### The volume per atom and density of crystals that contain oxygen

The following table holds results for 8 crystals that contain oxygen, namely their volume per atom and density. These were computed with TM in VASP. The mean atomic mass follows from the formula of each crystal, so it is known before any calculation is run.

```
crystal,volume per atom (Å³),density (g/cm³),mean atomic mass (u)
Ba2ZrTiO6 (Fm-3m),13.781,6.142,51.0
LiO (zinc blende),10.354,1.839,11.5
YCuO3 (cubic perovskite),10.635,6.260,40.1
Ba2LaTaO6 (C2/m),16.141,7.104,69.1
Si3SnO8 (Cmmm),8.896,5.148,27.6
Si2Bi2O7 (Fd-3m),11.013,8.034,53.3
Zr2SiGeO8 (I-4m2),11.439,4.974,34.3
Sr2MoO4 (I4/mmm),14.120,5.631,47.9
```

The two ends of the density column are Si2Bi2O7, whose value of 8.034 g/cm³ is the highest, and LiO, whose value of 1.839 g/cm³ is the lowest. In this table, a higher density mostly goes along with a higher mean atomic mass. This does not hold for YCuO3 and Ba2ZrTiO6. Although YCuO3 has the higher density of the two (6.260 g/cm³ against 6.142 g/cm³), its mean atomic mass is lower, at 40.1 u against 51.0 u. Density is the mean atomic mass divided by the volume per atom. With the mass in u and the volume in Å³, multiplying the quotient by 1.6605 gives the density in g/cm³.